This table holds calculated distance to the site's neighbours and change in volume per atom for 17 point defects in crystals that contain niobium. The method is PBE, and the program is VASP.

| crystal | crystal structure | defect | mean distance to neighbours (Å) | change in volume (%) |
|---|---|---|---|---|
| HfTi2NbN4 | P3m1 | Zr-doped, cell of 32 atoms | 2.223 | 1.6 |
| NbAl10Mo | P312 | In-doped, cell of 36 atoms | 2.892 | 1.6 |
| Li2TaNbO6 | R-3 | Hf-doped, cell of 40 atoms | 2.072 | 1.1 |
| TaNbB2O8 | I-4m2 | Hf-doped, cell of 48 atoms | 2.141 | 0.8 |
| TaNbVN3 | R3 | Hf-doped, cell of 24 atoms | 2.221 | 0.8 |
| ZrNb5CN5 | P3m1 | 20% O | 2.340 | 0.7 |
| TaNbAl2O8 | Cm | N-doped, cell of 36 atoms | 1.906 | 0.6 |
| NbMoN2 | P6_3/mmc | Hf-doped, cell of 32 atoms | 2.284 | 0.5 |
| NbW4 | R-3m | 14.3% Ta | 2.786 | 0.1 |
| NbN | WC type | 12.5% Ta | 2.226 | 0.0 |
| ZrNbSi2 | Pmc2_1 | 12.5% Sc | 2.717 | -0.1 |
| NbFeSb | half-Heusler | W-doped, cell of 24 atoms | 2.529 | -0.4 |
| Nb3Ga | Pm-3n | W-doped, cell of 32 atoms | 2.980 | -0.5 |
| Sc2Nb2BC | Cm | 25% Hf | 2.321 | -0.7 |
| Nb3VC2 | P3m1 | 25% N | 2.161 | -0.8 |
| Nb4C3N | P-6m2 | 25% W | 2.216 | -2.5 |
| Ta2NbC3 | Immm | 25% Mn | 2.176 | -2.7 |

With almost equal distances to the site's neighbours, 2.223 Å and 2.216 Å, Zr-doped HfTi2NbN4 and Nb4C3N with 25% W still differ clearly in change in volume per atom: 1.6 % against -2.5 %. Distance to the site's neighbours and change in volume per atom are not clearly related in these data. Mean change in volume per atom: -1.2 % for the 5 crystals that contain carbon, 0.5 % for the rest.